The table lists 7 crystals that contain potassium. For each, it gives the minimum optical phonon frequency and Debye temperature. The values were calculated with PBEsol in Quantum ESPRESSO.

| crystal | min. optical phonon at Γ (cm⁻¹) | elastic Debye temperature (K) |
|---|---|---|
| KAu3Se2 (P-3m1) | 40.8 | 110 |
| K4Ag2BiAs (Amm2) | 50.5 | 155 |
| KAsS2 (R-3m) | 57.1 | 363 |
| K4SeS (R-3m) | 60.4 | 213 |
| KBrO3 (R3m) | 99.9 | 267 |
| KMgP (P4/nmm) | 108.1 | 361 |
| K2MgF4 (I4/mmm) | 110.7 | 418 |

A higher minimum optical phonon frequency generally went with a higher Debye temperature. This was a tendency, not a strict rule. An exception appeared with KBrO3. Its minimum optical phonon frequency of 99.9 cm⁻¹ exceeded the 57.1 cm⁻¹ of KAsS2. Its Debye temperature of 267 K was nonetheless lower than that of KAsS2, which was 363 K. The Debye temperature ranged from 110 K for KAu3Se2 to 418 K for K2MgF4.